## Table of outward shift of the neighbours and maximum shift of a host atom for gallium vacancies in crystals that contain arsenic

The table lists 10 gallium vacancies in crystals that contain arsenic with their outward shift of the neighbours and maximum shift of a host atom. All values were calculated with PET-OMat-S in UPET.

| crystal | crystal structure | defect | mean outward shift of neighbours (Å) | max. shift of a host atom (Å) |
|---|---|---|---|---|
| Ga5InAs5P | P3m1 | Ga vacancy (site 5 of 5), cell of 35 atoms | -0.59 | 2.18 |
| Al2Ga3SbAs4 | R3m | Ga vacancy (site 1 of 3), cell of 29 atoms | -0.37 | 0.42 |
| Ga5InSb4As2 | P3m1 | Ga vacancy (site 4 of 5), cell of 35 atoms | -0.29 | 0.38 |
| Al3Ga2Sb4As | R3m | Ga vacancy (next to 4 Sb), cell of 29 atoms | -0.28 | 0.31 |
| GaAs | zinc blende | Ga vacancy, cell of 53 atoms | -0.25 | 0.25 |
| Ga6Sb3As2P | Pm | Ga vacancy (site 5 of 6), cell of 23 atoms | -0.25 | 0.27 |
| Ga2InAsP2 | Imm2 | Ga vacancy, cell of 29 atoms | -0.18 | 0.37 |
| Ga2In2AsP3 | R3m | Ga vacancy (next to 4 P), cell of 31 atoms | -0.09 | 0.40 |
| Al3Ga2As3P2 | Cm | Ga vacancy (next to 1 As and 3 P), cell of 29 atoms | -0.08 | 0.21 |
| Ga2AsP | P3m1 | Ga vacancy (site 5 of 6), cell of 35 atoms | -0.05 | 0.15 |

Crystals with a larger outward shift of the neighbours tend to have a smaller maximum shift of a host atom. The rule is not strict. The Ga vacancy in Ga2In2AsP3 is an exception. Its outward shift of the neighbours is larger than that of the Ga vacancy in Al3Ga2Sb4As (-0.09 Å against -0.28 Å). Yet its maximum shift of a host atom, 0.40 Å, is larger than that of the Ga vacancy in Al3Ga2Sb4As, 0.31 Å. The outward shift of the neighbours reaches its maximum for the Ga vacancy in Ga2AsP and its minimum for the Ga vacancy in Ga5InAs5P. The two values are -0.05 Å and -0.59 Å.